### Mean nearest-neighbour distance and maximum zone-centre phonon frequency without LO shift of crystals of space group P6/mmm

For this exercise we computed the mean nearest-neighbour distance and maximum zone-centre phonon frequency without LO shift of 13 crystals of space group P6/mmm with PET-MAD-S 1.6, using UPET 0.3.1, and collected the results in the following table. The column with the mean atomic mass is derived from the formula and does not come from the calculations.

| crystal | mean atomic mass (u) | mean nearest-neighbour distance (Å) | max. phonon at Γ, no LO shift (cm⁻¹) |
|---|---|---|---|
| RbC8 | 20 | 1.6250 | 1104.0 |
| TiB2 | 23 | 1.9592 | 807.5 |
| YH2Cl | 32 | 2.3251 | 1324.0 |
| Ti4Al3 | 39 | 2.5595 | 489.4 |
| Li2Ag | 41 | 2.6411 | 398.4 |
| YMg2 | 46 | 3.1337 | 246.4 |
| CaW6O18 | 57 | 1.9250 | 940.8 |
| HfBe2 | 66 | 2.3547 | 582.8 |
| Li2Pt | 70 | 2.4914 | 499.3 |
| Zr | 91 | 2.9963 | 154.6 |
| YPb2 | 168 | 3.2289 | 90.8 |
| Ta | 181 | 2.7211 | 146.3 |
| LaIr3Pb2 | 188 | 2.8292 | 197.6 |

- Of all the crystals here, YH2Cl has the highest maximum zone-centre phonon frequency without LO shift (1324.0 cm⁻¹), while YPb2 has the lowest (90.8 cm⁻¹).
- Crystals with a larger mean nearest-neighbour distance tend to have a lower maximum zone-centre phonon frequency without LO shift.
- You can see an exception in YMg2 and Ta: YMg2 has the larger mean nearest-neighbour distance of the two, 3.1337 Å compared with 2.7211 Å, and still its maximum zone-centre phonon frequency without LO shift (246.4 cm⁻¹) is higher than that of Ta (146.3 cm⁻¹).
- Likewise, the maximum zone-centre phonon frequency without LO shift of YH2Cl, 1324.0 cm⁻¹, is higher than that of CaW6O18, 940.8 cm⁻¹, even though the mean nearest-neighbour distance of YH2Cl is larger (2.3251 Å versus 1.9250 Å).